## Summary of band gaps for crystals of space group P3m1 that contain sulfur

The following table gives the band gaps of 8 crystals of space group P3m1 that contain sulfur, as calculated in GPAW 26.7.0 with LDA. The crystal structures had been relaxed with PBEsol before these calculations were run. The mean atomic mass in the table is not a result of the calculations. It follows directly from the formula.

```
crystal     mean atomic mass (u)  band gap (eV)
MgCd2S3                    57.55          1.350
Zn4Se3S                    66.31          1.212
MgCdTeS                    74.09          0.444
Cd4Se3S                    89.83          0.414
Cd6Te2SeS3                 92.07          0.000
ZnCd2TeS2                  80.32          0.000
MnHgS2                     79.91          0.000
Hg4Se3S                   133.92          0.000
```

The series Zn4Se3S 1.212 eV, Cd4Se3S 0.414 eV, Hg4Se3S 0.000 eV replaces one element by the next one down its group. The band gap decreases at every step. In most cases, a larger band gap goes together with a lower mean atomic mass. Compare Cd4Se3S and MnHgS2: the band gap is larger for Cd4Se3S (0.414 eV as opposed to 0.000 eV), yet the mean atomic mass of Cd4Se3S is higher, at 89.83 u against 79.91 u.